For 16 crystals of space group Cc that contain selenium, the band gap and formation energy given here were obtained from PBEsol calculations carried out with VASP. Unlike the other columns, the mean atomic mass is derived from the formula rather than calculated.

```
crystal	band gap (eV)	formation energy (eV/atom)	mean atomic mass (u)
Hg2SeS	0.00	-0.18	128.05
Cu2HgPbSeS3	0.00	-0.22	88.75
Cu2GeSe3	0.00	-0.23	72.77
BiSbSe3	0.22	-0.23	113.53
InSbSe3	0.65	-0.31	94.70
GaAgTeSe	0.22	-0.31	96.04
In2Se3	0.90	-0.49	93.31
In2SeS2	0.00	-0.53	74.55
MgZn3Hg2Se6	0.49	-0.59	91.29
Ga2SeS2	1.07	-0.63	56.51
AlAgSeS	1.42	-0.66	61.47
LiSbSeS	0.00	-0.69	59.93
MgZnTeSe	1.71	-0.75	74.06
Al2TeSeS	2.45	-0.77	58.52
MgCd2Se3	1.14	-0.78	81.01
MgZn3Se4	1.50	-0.79	67.04
```

There is a general tendency for the formation energy to be lower in crystals whose band gap is larger. InSbSe3 and LiSbSeS go against this: InSbSe3 has the larger band gap of the two (0.65 eV against 0.00 eV), yet its formation energy is higher (−0.31 eV/atom against −0.69 eV/atom). Another case of this kind is found in BiSbSe3 and In2SeS2. At 0.22 eV, the band gap of BiSbSe3 is larger than the 0.00 eV of In2SeS2, but the formation energy of BiSbSe3, −0.23 eV/atom, is higher than the −0.53 eV/atom of In2SeS2.